For 17 crystals of space group Pmm2, the density of states near the Fermi level and density given below were calculated with PBEsol, using GPAW.

| crystal | DOS within 0.2 eV of the Fermi level (states/eV per atom) | density (g/cm³) |
|---|---|---|
| Li2ScTa | 0.78 | 5.34 |
| Ti2Nb2Si3Ge | 0.51 | 5.99 |
| TiTaCu6 | 0.48 | 9.93 |
| NbVN2 | 0.14 | 7.46 |
| AlGaB2Sb4 | 0.29 | 5.48 |
| Hf3Ge2SnC2 | 0.47 | 8.32 |
| Cu3BiP | 0.37 | 8.12 |
| LaPt2GeSn | 0.58 | 11.57 |
| TiCu6W | 0.40 | 10.19 |
| Ti3TaSi3Ge | 0.60 | 6.71 |
| NbAl4Ag2Mo | 0.61 | 6.68 |
| Zn3Pt3Sb2 | 0.39 | 12.60 |
| Zr3TaSi3Ge | 0.49 | 7.35 |
| Nb2VWC4 | 0.68 | 9.26 |
| ScGa2Mo | 0.71 | 6.95 |
| TaV3Si3Ge | 0.65 | 7.40 |
| Ta3Nb3Ga2 | 1.33 | 11.82 |

No clear relation between the density of states near the Fermi level and the density is apparent in the table. The highest and lowest values of the density of states near the Fermi level are those of Ta3Nb3Ga2 (1.33 states/eV per atom) and NbVN2 (0.14 states/eV per atom). Averaged over the 3 crystals that contain gallium, the density of states near the Fermi level is 0.78 states/eV per atom. Over the other crystals it is 0.51 states/eV per atom.